Crystals of two elements and their Poisson's ratio and elastic constant C13

The Poisson's ratio and elastic constant C13 given here for 14 crystals of two elements are calculated values, obtained with LDA in SIESTA. The mean atomic mass listed in the table is obtained from the formula alone.

```
crystal             Poisson's ratio  mean atomic mass (u)  C13 (GPa)
BP (P-6m2)                     0.23                 20.89      -3.40
MgCl2 (CdI2 type)              0.26                 31.74      11.41
Si7Sn (I-42m)                  0.23                 39.41      57.53
PdS (NiAs type)                0.47                 69.24     137.10
NbAs (I4_1md)                  0.29                 83.91     130.35
ZrAg (P4/nmm)                  0.31                 99.55     113.21
WSe3 (P6/mmm)                  0.28                105.19      20.19
PbO (P4/nmm)                   0.30                111.60      20.19
AlAu (R-3m)                    0.40                111.98     131.66
CdTe (zinc blende)             0.38                120.00      44.10
Bi2Se3 (R-3m)                  0.26                130.97      37.56
AuPd (P4/mmm)                  0.40                151.69     203.60
Bi3Sb5 (R3m)                   0.28                154.47      31.07
Au3Pd (P-6m2)                  0.41                174.33     140.49
```

The 3 crystals that contain palladium have a mean Poisson's ratio of 0.43, against 0.29 for the remaining ones. A general tendency is observed for the Poisson's ratio and the elastic constant C13 to rise together.

An exception is formed by PbO and Si7Sn: PbO has the higher Poisson's ratio (0.30 against 0.23), yet its elastic constant C13 is lower (20.19 GPa against 57.53 GPa). CdTe and NbAs constitute a further case that runs counter to the tendency. The Poisson's ratio is higher for CdTe, at 0.38 versus 0.29, whereas the elastic constant C13 is lower for CdTe (44.10 GPa) than for NbAs (130.35 GPa).